## Maximum gap near the Fermi level and maximum atomic spin moment of point defects in crystals that contain tin

Here we have 8 point defects in crystals that contain tin, and for each of them the maximum gap near the Fermi level and maximum atomic spin moment as calculated with PBE+D3. The calculations were run in SIESTA. The crystal structures were relaxed beforehand with PBEsol.

| crystal | crystal structure | defect | max. gap near the Fermi level (eV) | max. spin moment of an atom (μB) |
|---|---|---|---|---|
| Si4SnC5 | Cm | Si vacancy (site 4 of 4), cell of 29 atoms | 0.525 | 0.63 |
| SnO2 | P4_2/mnm | N-doped, cell of 24 atoms | 0.829 | 0.88 |
| GeSn3O8 | Immm | Sn vacancy (site 1 of 2), cell of 23 atoms | 0.881 | 0.62 |
| SiSn3O8 | Cmmm | Sn vacancy (site 1 of 2), cell of 23 atoms | 0.979 | 0.72 |
| SnSiO4 | Cmmm | N-doped, cell of 24 atoms | 1.089 | 0.74 |
| SiGe2SnO8 | Immm | Ge vacancy, cell of 35 atoms | 1.619 | 0.57 |
| MgZnSn2O6 | R3 | Sn vacancy (site 1 of 2), cell of 39 atoms | 1.762 | 0.56 |
| MgCdSn2O6 | R3 | Mg vacancy, cell of 39 atoms | 1.799 | 0.17 |

The largest maximum gap near the Fermi level in the table belongs to the Mg vacancy in MgCdSn2O6, at 1.799 eV, and the smallest to the Si vacancy in Si4SnC5, at 0.525 eV. As a rule, though not a strict one, the crystals with a larger maximum gap near the Fermi level are those with a smaller maximum atomic spin moment. The tendency does not always hold. For N-doped SnSiO4 the maximum gap near the Fermi level is 1.089 eV, for the Si vacancy in Si4SnC5 it is 0.525 eV. The maximum atomic spin moment of N-doped SnSiO4 is 0.74 μB, which is larger than the 0.63 μB of the Si vacancy in Si4SnC5.